Point defects in crystals that contain gold: substitution energy and maximum gap near the Fermi level

Here are 6 point defects in crystals that contain gold. For each one the table gives the substitution energy and maximum gap near the Fermi level. These are calculated values, from PBE runs in Quantum ESPRESSO 7.5.

```
crystal,crystal structure,defect,substitution energy (eV),max. gap near the Fermi level (eV)
KAuC2N2,R-3,"Sr-doped, cell of 36 atoms",-0.4,2.534
LiAuS,Fddd,"Zn-doped, cell of 24 atoms",2.8,1.463
KAuF4,I4/mcm,"Cl-doped, cell of 24 atoms",1.4,2.245
KAuCl4,P2_1/c,"Pt-doped, cell of 24 atoms",0.3,1.020
Cu3AuSO,R3m,"P-doped, cell of 24 atoms",1.0,0.604
YAuO2,P6_3/mmc,"N-doped, −1.5% biaxial strain in the (0001) plane, cell of 32 atoms",4.6,2.424
```

The maximum gap near the Fermi level says little about the substitution energy here. The two do not follow each other in any clear way. The largest maximum gap near the Fermi level belongs to Sr-doped KAuC2N2, with 2.534 eV. The smallest maximum gap near the Fermi level belongs to P-doped Cu3AuSO, with 0.604 eV.

We treat neutral defects only. Their energies refer to exchange of atoms with the pure elements.